The Poisson's ratio, mean nearest-neighbour distance and Young's modulus of crystals that contain antimony

We calculated the Poisson's ratio, mean nearest-neighbour distance and Young's modulus of 10 crystals that contain antimony. The method was PET-MAD-S 1.6+D3(BJ), and the program was UPET. The results fill the table below.

```
crystal        structure  Poisson's ratio  mean nearest-neighbour distance (Å)  Young's modulus (GPa)
Al4SbAs3           P-43m             0.26                                 2.49                   92.7
Al5Sb4As             I-4             0.27                                 2.57                   76.6
Li6SbAs           P4/nmm             0.17                                 2.68                   75.9
AlGa4Sb5             R3m             0.27                                 2.64                   71.4
AlGa3TlSb5           R3m             0.28                                 2.67                   62.1
AlGaIn2Sb4            Cm             0.28                                 2.69                   60.9
Bi3SbS6              R3m             0.27                                 2.75                   54.4
Bi2Sb2TeSe3S2         Pm             0.27                                 2.79                   46.9
BiSb3Te4Se2           Cm             0.25                                 2.96                   43.1
BiSbBr6               C2             0.27                                 2.83                   17.9
```

BiSb3Te4Se2 has the largest mean nearest-neighbour distance in the table, at 2.96 Å. Al4SbAs3 has the smallest, at 2.49 Å. The mean nearest-neighbour distance and the Young's modulus tend to move in opposite directions. Where the mean nearest-neighbour distance is larger, the Young's modulus is usually lower. Li6SbAs and AlGa4Sb5 go against the trend. The mean nearest-neighbour distance is 2.68 Å for Li6SbAs and 2.64 Å for AlGa4Sb5. But the Young's modulus is 75.9 GPa for Li6SbAs and 71.4 GPa for AlGa4Sb5, so it is higher for Li6SbAs.

These are calculated results. They do not show whether all of the crystals can be made, and some of them exist only on paper.